Using tblite 0.8.0 with GFN1-xTB, the volume per atom and density were calculated for 10 crystals of space group Cm that contain phosphorus, and the table below presents them side by side. Unlike the other columns, the mean atomic mass is not computed from the calculations. It is fixed by the formula alone.

```json
[
  {"crystal": "In8SbAsP6", "volume per atom (Å³)": 27.5, "mean atomic mass (u)": 81.32, "density (g/cm³)": 4.90},
  {"crystal": "Ga7SbAs7P", "volume per atom (Å³)": 23.5, "mean atomic mass (u)": 72.83, "density (g/cm³)": 5.16},
  {"crystal": "In5BP6", "volume per atom (Å³)": 23.5, "mean atomic mass (u)": 64.23, "density (g/cm³)": 4.53},
  {"crystal": "Al4Ga3As6P", "volume per atom (Å³)": 22.5, "mean atomic mass (u)": 56.97, "density (g/cm³)": 4.21},
  {"crystal": "AlGa7SbP7", "volume per atom (Å³)": 23.0, "mean atomic mass (u)": 53.35, "density (g/cm³)": 3.86},
  {"crystal": "Al3GaAs3P", "volume per atom (Å³)": 22.0, "mean atomic mass (u)": 50.80, "density (g/cm³)": 3.84},
  {"crystal": "Al3InAsP3", "volume per atom (Å³)": 22.5, "mean atomic mass (u)": 45.45, "density (g/cm³)": 3.35},
  {"crystal": "Al2Ga2AsP3", "volume per atom (Å³)": 22.0, "mean atomic mass (u)": 45.16, "density (g/cm³)": 3.40},
  {"crystal": "Al3AsP2", "volume per atom (Å³)": 21.4, "mean atomic mass (u)": 36.30, "density (g/cm³)": 2.81},
  {"crystal": "AlB4P5", "volume per atom (Å³)": 13.7, "mean atomic mass (u)": 22.51, "density (g/cm³)": 2.73}
]
```

The two ends of the table in volume per atom are In8SbAsP6, with 27.5 Å³, and AlB4P5, with 13.7 Å³, the former having the largest volume per atom and the latter the smallest volume per atom. Crystals with a larger volume per atom tend to have a higher mean atomic mass as well, although this is a tendency rather than a strict rule. Compare AlGa7SbP7 with Al4Ga3As6P: AlGa7SbP7 has the larger volume per atom, 23.0 Å³ against 22.5 Å³, while its mean atomic mass of 53.35 u is lower than the 56.97 u of Al4Ga3As6P. A mean volume per atom of 21.0 Å³ is found for the 7 crystals that contain aluminium, against 24.8 Å³ for all the rest.

Calculations like these leave open whether every crystal listed here can be made. Some of them exist only on paper.